**Calculated Debye temperature and Fermi velocity for crystals that contain bismuth**

I calculated the Debye temperature and Fermi velocity of 7 crystals that contain bismuth with PBEsol, using VASP 6.6.1, and the table lists the results.

| crystal | elastic Debye temperature (K) | mean Fermi velocity (×10⁵ m/s) |
|---|---|---|
| Rh2Bi (antifluorite) | 223.6 | 6.305 |
| Mg3Bi (Cu3Au type) | 203.2 | 10.323 |
| YRuBi (half-Heusler) | 230.2 | 3.267 |
| TbBi (rock salt) | 178.0 | 0.433 |
| GdBi (rock salt) | 188.2 | 4.272 |
| BiO2 (fluorite) | 316.3 | 2.809 |
| LaBi (rock salt) | 187.8 | 5.286 |

The Fermi velocity ranges from 0.433 ×10⁵ m/s for TbBi to 10.323 ×10⁵ m/s for Mg3Bi. Knowing the Debye temperature of a crystal in this table tells little about its Fermi velocity.